We calculated the band gaps of 10 crystals of space group Fm-3m with PBE in FLEUR. The table reports the results. The crystal structures had been relaxed beforehand with a different method, PBEsol. The mean atomic mass in the table comes from the chemical formula, not from the calculations. The band gaps from PBE tend to be smaller than those found by measurement. These calculations say nothing about whether every crystal listed can be made. A few exist only on paper.

```
crystal	mean atomic mass (u)	band gap (eV)
Ta3V	148.45	0.000
Li3Pb	57.00	0.000
Ba2TaRuO6	65.27	0.000
Sc6TlSnB2	61.44	0.000
Cs2InAgCl6	70.12	0.912
K3P	37.07	0.988
K2TaNbO6	44.80	1.869
Ba2ZrTiO6	50.97	2.412
Ba2TiSnO6	53.72	3.026
Sr2ZrSnO6	48.12	4.303
```

The 5 crystals that contain oxygen have a mean band gap of 2.322 eV. The others average 0.380 eV. Where the mean atomic mass is higher, the band gap is usually smaller. Compare Ba2TiSnO6 with K3P. The mean atomic mass is 53.72 u for Ba2TiSnO6 and 37.07 u for K3P. The band gap, however, is 3.026 eV for Ba2TiSnO6 and 0.988 eV for K3P, so it is larger for Ba2TiSnO6.